Listed below are 8 crystals of two elements together with their elastic constant C33 and shear modulus, as obtained from calculations with PET-OMAD-S in UPET.

```
crystal	structure	C33 (GPa)	shear modulus (GPa)
NiCu	P4/mmm	237.61	67.35
CaPd5	P6/mmm	259.98	59.90
LiO	P6_3/mmc	195.15	54.30
SiO2	P3_121	90.84	39.98
Al3Cu	P-3m1	140.12	28.35
Li3In2	R-3m	79.39	21.41
Na3P	P6_3/mmc	59.72	14.62
MgSe	wurtzite	70.10	11.25
```

Among the entries, CaPd5 has the highest elastic constant C33, at 259.98 GPa, and Na3P has the lowest elastic constant C33, at 59.72 GPa. As a rule, though not without exceptions, a higher elastic constant C33 is accompanied by a higher shear modulus. Against this tendency, CaPd5 has a higher elastic constant C33 than NiCu (259.98 GPa and 237.61 GPa) but a lower shear modulus (59.90 GPa and 67.35 GPa).